This entry collects calculated values of the change in volume per atom, distance to the site's neighbours and substitution energy for 10 fluorine-doped crystals that contain oxygen. All calculations were carried out in Quantum ESPRESSO 7.5 at the PBE level.

```
crystal,crystal structure,defect,change in volume (%),mean distance to neighbours (Å),substitution energy (eV)
LiO2,Pnnm,"F-doped, cell of 24 atoms",2.5,1.5076,-0.4
PbO2,P4_2/mnm,"F-doped, cell of 24 atoms",1.8,2.3749,-2.3
TiO,Pm-3m,"F-doped, cell of 24 atoms",1.7,2.2302,0.1
Sr3Ti2SnO9,P4/mmm,"F-doped, cell of 30 atoms",1.4,2.2043,-0.3
ZrHf2TiO8,Pmm2,"F-doped, cell of 24 atoms",1.2,2.0534,0.7
Sr3PbO,Pm-3m,"F-doped, cell of 35 atoms",1.2,2.7211,0.6
IrO2,P4_2/mnm,"F-doped, cell of 24 atoms",1.2,2.1015,0.3
Ta2O5,Cmmm,"F-doped, cell of 28 atoms",0.9,2.1004,0.5
ZrHfO4,P-4m2,"F-doped, cell of 24 atoms",0.6,2.1432,1.8
La2O3,P-3m1,"F-doped, cell of 30 atoms",0.5,2.5142,0.9
```

The substitution energy and the change in volume per atom tend to move in opposite directions: where the substitution energy is higher, the change in volume per atom is mostly smaller. An exception is F-doped ZrHf2TiO8 compared with F-doped Ta2O5: its substitution energy is higher, 0.7 eV against 0.5 eV, yet its change in volume per atom, 1.2 %, is larger than the 0.9 % of F-doped Ta2O5. Among the crystals listed, F-doped ZrHfO4 has the highest substitution energy, at 1.8 eV, and F-doped PbO2 the lowest, at −2.3 eV.

All defects considered here are neutral. Their energies are given for exchange of atoms with the pure elements.